The table lists band gap, electron affinity and ionisation energy for 8 sheets that contain bismuth. All values were calculated with HSE06@PBE in GPAW 26.7.0. All structures come from an earlier relaxation with r2SCAN+D3(BJ).

| crystal | form | band gap (eV) | electron affinity (eV) | ionisation energy (eV) |
|---|---|---|---|---|
| BiBrO | 3 layers | 3.1 | 4.65 | 7.75 |
| Bi2S3 | turned 180°, S over Bi | 1.4 | 5.09 | 6.52 |
| Bi2TeSe2 | turned 180°, Se over Se | 1.5 | 4.55 | 6.03 |
| Bi2Te3 | single layer | 1.4 | 4.20 | 5.65 |
| BiSb3Se6 | 2 layers | 0.7 | 4.80 | 5.54 |
| SrBiS2F | 2 layers | 1.0 | 4.34 | 5.42 |
| Bi2S2O | 2 layers | 1.0 | 4.17 | 5.21 |
| Bi2Sb2Te5Se | 2 layers | 0.8 | 4.37 | 5.13 |

BiBrO has the largest band gap in the table, at 3.1 eV. BiSb3Se6 has the smallest, at 0.7 eV. Crystals with a higher ionisation energy mostly have a larger band gap as well. The tendency does not hold for BiSb3Se6 and Bi2S2O. BiSb3Se6 has a higher ionisation energy (5.54 eV vs. 5.21 eV). Its band gap is nonetheless smaller (0.7 eV vs. 1.0 eV).